# Calculated values of density and formation energy for crystals that contain ruthenium

For 11 crystals that contain ruthenium, the table gives the density and formation energy as we calculate them with PBEsol, using VASP 6.6.1.

| crystal | density (g/cm³) | formation energy (eV/atom) |
|---|---|---|
| PtRu (C2/m) | 17.34 | 0.09 |
| NiPdPtRu (Pmmm) | 14.32 | 0.13 |
| VCo4Ru5 (P4/mmm) | 10.74 | 0.20 |
| Lu2Co3Ru3B4 (Cmmm) | 10.43 | −0.49 |
| Al2RuMo5 (P-4m2) | 8.96 | −0.22 |
| AgRu3Si2 (P6/mmm) | 8.45 | 0.14 |
| KGdRu2O6 (P4/mmm) | 7.04 | −1.76 |
| Al2CuRu (P4/mmm) | 6.94 | −0.51 |
| ScTiRuBiO6 (R3) | 6.91 | −2.16 |
| Nb3RuO8 (R-3) | 6.82 | −2.19 |
| NiRuSi4 (P4/mmm) | 5.43 | −0.43 |

The formation energy ranges from −2.19 eV/atom for Nb3RuO8 to 0.20 eV/atom for VCo4Ru5. Sorting the rows by formation energy shows that the density mostly grows along with it, so a higher formation energy tends to mean a higher density.

NiRuSi4 and KGdRu2O6 go against this tendency: NiRuSi4 has the higher formation energy (−0.43 eV/atom against −1.76 eV/atom), yet its density is lower, 5.43 g/cm³ against 7.04 g/cm³. The comparison of VCo4Ru5 with PtRu gives a further exception. Although VCo4Ru5 has the higher formation energy, with 0.20 eV/atom against 0.09 eV/atom, its density (10.74 g/cm³) is lower than the value for PtRu (17.34 g/cm³).